### Calculated outward shift of the neighbours, maximum shift of a host atom and defect formation energy of silicon vacancies in crystals that contain germanium

The table below lists outward shift of the neighbours, maximum shift of a host atom and defect formation energy for 17 silicon vacancies in crystals that contain germanium. All values were calculated at the r2SCAN level with VASP.

| crystal | crystal structure | defect | mean outward shift of neighbours (Å) | max. shift of a host atom (Å) | defect formation energy (eV) |
|---|---|---|---|---|---|
| Mg2SiGeN4 | I-4 | Si vacancy, cell of 39 atoms | 0.4 | 0.36 | 11.28 |
| Zn4Si3GeN8 | P1 | Si vacancy (site 2 of 3), cell of 31 atoms | 0.3 | 0.33 | 10.88 |
| HfSi2Ge2SnN8 | P1 | Si vacancy (site 2 of 2), cell of 27 atoms | 0.3 | 0.42 | 9.13 |
| Si11Ge | Pmm2 | Si vacancy (site 6 of 7), cell of 23 atoms | −0.1 | 0.22 | 3.90 |
| Si7Ge | Pm | Si vacancy (site 3 of 7), cell of 31 atoms | −0.1 | 0.37 | 3.71 |
| Si3Ge | Pm | Si vacancy (site 1 of 9), cell of 23 atoms | 0.0 | 0.32 | 3.38 |
| SiGe | Imm2 | Si vacancy (site 5 of 5), cell of 31 atoms | −0.1 | 0.28 | 3.20 |
| Si6GeC5 | P31m | Si vacancy (site 1 of 3), cell of 35 atoms | 0.1 | 1.83 | 3.08 |
| SiGe5 | P-3m1 | Si vacancy, cell of 35 atoms | −0.2 | 0.39 | 3.02 |
| Nb2Mo2Si5Ge3 | Amm2 | Si vacancy (next to 1 Ge, 3 Mo, 2 Nb and 4 Si), cell of 35 atoms | 0.0 | 0.12 | 2.98 |
| NbW2Si5Ge | Cm | Si vacancy (site 5 of 5), cell of 26 atoms | 0.0 | 0.12 | 2.92 |
| Si8Ge7C | C2 | Si vacancy (site 4 of 4), cell of 31 atoms | 0.3 | 0.49 | 2.64 |
| Si10Ge12SnPb | P1 | Si vacancy (site 6 of 10), cell of 23 atoms | −0.3 | 0.53 | 2.55 |
| W2MoSi3Ge3 | Cm | Si vacancy (next to 3 Ge, 2 Mo, 2 Si and 3 W), cell of 26 atoms | 0.0 | 0.15 | 2.25 |
| Si4Ge2SnC3 | P3m1 | Si vacancy (site 3 of 4), cell of 29 atoms | 0.6 | 0.76 | 2.25 |
| Co4Si3Ge | R3 | Si vacancy, cell of 31 atoms | 0.0 | 0.12 | 1.88 |
| Si4GeC3 | Amm2 | Si vacancy (next to 3 C), cell of 31 atoms | 0.1 | 1.82 | −0.52 |

The defect formation energy ranges from −0.52 eV for the Si vacancy in Si4GeC3 to 11.28 eV for the Si vacancy in Mg2SiGeN4. No clear relation between the outward shift of the neighbours and the defect formation energy is apparent in this table. All defects are treated as neutral, with energies for atoms exchanged with the pure elements.